Below are 8 films with (100) faces with their mean nearest-neighbour distance and electron affinity. We computed them with PBEsol, using VASP 6.6.1.

```
crystal          crystal structure                   film  mean nearest-neighbour distance (Å)  electron affinity (eV)
Zr3S2O4(100)                     –  8 Å, S at the surface                                 2.12                    5.23
Ga3AsN2(100)                  Imm2                  6.9 Å                                 1.98                    3.98
Ga5As3P2(100)                 Imm2                  7.9 Å                                 2.37                    4.11
Cd5TeSe2S2(100)              I-4m2                  6.5 Å                                 2.56                    4.17
Al2InSb3(100)                 Imm2                  8.9 Å                                 2.69                    4.09
AlInP2(100)                 Pmn2_1                  8.0 Å                                 2.38                    3.83
AlGaO3(100)                   C2/m                  5.9 Å                                 1.81                    4.03
AgAuS(100)                    Cmcm                  6.7 Å                                 2.40                    4.44
```

Knowing the electron affinity of a crystal here does not tell much about its mean nearest-neighbour distance. Al2InSb3(100) has the largest mean nearest-neighbour distance, at 2.69 Å. AlGaO3(100) has the smallest mean nearest-neighbour distance, at 1.81 Å.